Below are calculated values of the distance to the site's neighbours, substitution energy, change in volume per atom and density of states near the Fermi level for 8 point defects in crystals that contain aluminium. The method is r2SCAN, and the program is the unnamed code.

| crystal | crystal structure | defect | mean distance to neighbours (Å) | substitution energy (eV) | change in volume (%) | DOS within 0.4 eV of the Fermi level (states/eV per atom) |
|---|---|---|---|---|---|---|
| Al6Ni2CuPt | P3m1 | Si-doped, cell of 30 atoms | 2.400 | 0.515 | -0.7 | 0.20 |
| Al4CoNi3 | P4/mmm | Au-doped, cell of 64 atoms | 2.585 | 1.044 | 1.3 | 0.38 |
| Ti2Al2NiCu2Ir | P-4m2 | Cd-doped, cell of 32 atoms | 2.672 | 1.357 | 2.1 | 0.52 |
| ThAl2 | cubic Laves | Ni-doped, cell of 24 atoms | 2.727 | 0.089 | -1.8 | 0.77 |
| AlPt3 | I4/mcm | Ga-doped, cell of 32 atoms | 2.772 | 1.011 | 0.2 | 0.49 |
| TiAl6W | P4/mmm | Mo-doped, cell of 32 atoms | 2.787 | -0.681 | 0.0 | 0.28 |
| ScAl2 | cubic Laves | Hf-doped, cell of 24 atoms | 3.144 | 0.113 | -0.8 | 0.46 |
| Y3Ti3Al2C2 | P4mm | Zn-doped, cell of 30 atoms | 3.149 | 0.539 | -0.1 | 0.62 |

- The change in volume per atom ranges from -1.8 % for Ni-doped ThAl2 to 2.1 % for Cd-doped Ti2Al2NiCu2Ir.
- Most crystals with a higher substitution energy also have a larger change in volume per atom. The rule is not strict.
- Compare Si-doped Al6Ni2CuPt with Mo-doped TiAl6W. The substitution energy is higher for Si-doped Al6Ni2CuPt (0.515 eV) than for Mo-doped TiAl6W (-0.681 eV). Still, the change in volume per atom of Si-doped Al6Ni2CuPt is smaller, at -0.7 % against 0.0 %.
- The change in volume per atom averages 0.9 % over the 3 crystals that contain nickel. Over the rest it averages -0.5 %.

The pure elements serve as the source and sink of atoms. The defects themselves are neutral.